I calculated the net spin moment per atom and degree of spin polarisation near the Fermi level for 8 crystals that contain vanadium with WC, using SIESTA, and list the results below. Before these calculations, I relaxed all structures with PBE+D3(BJ). The mean atomic mass column comes from the formula alone, not from the calculations.

\begin{tabular}{lrrr}
\hline
crystal & net moment per atom (μB) & degree of spin polarisation (\%) & mean atomic mass (u) \\
\hline
ZrVSe2S2 (P-3m1) & 0.2 & 63.5 & 60.7 \\
VPtSe4 (P2/m) & 0.2 & 59.2 & 93.7 \\
VWS4 (P-6m2) & 0.1 & 28.2 & 60.5 \\
HfVS4 (P-6m2) & 0.1 & 52.9 & 59.6 \\
VPtS4 (P2/m) & 0.2 & 73.0 & 62.4 \\
VPtTe4 (P2/m) & 0.3 & 48.3 & 126.1 \\
VMoS4 (P-6m2) & 0.1 & 27.4 & 45.9 \\
V2AsPS6 (Cm) & 0.4 & 99.8 & 40.0 \\
\hline
\end{tabular}

I see a general tendency for net spin moment per atom and degree of spin polarisation near the Fermi level to increase together. VPtTe4 goes against this. Its net spin moment per atom is larger than that of ZrVSe2S2 (0.3 μB against 0.2 μB), yet its degree of spin polarisation near the Fermi level is lower (48.3 % against 63.5 %). Of all entries, V2AsPS6 shows the highest degree of spin polarisation near the Fermi level (99.8 %) and VMoS4 the lowest (27.4 %).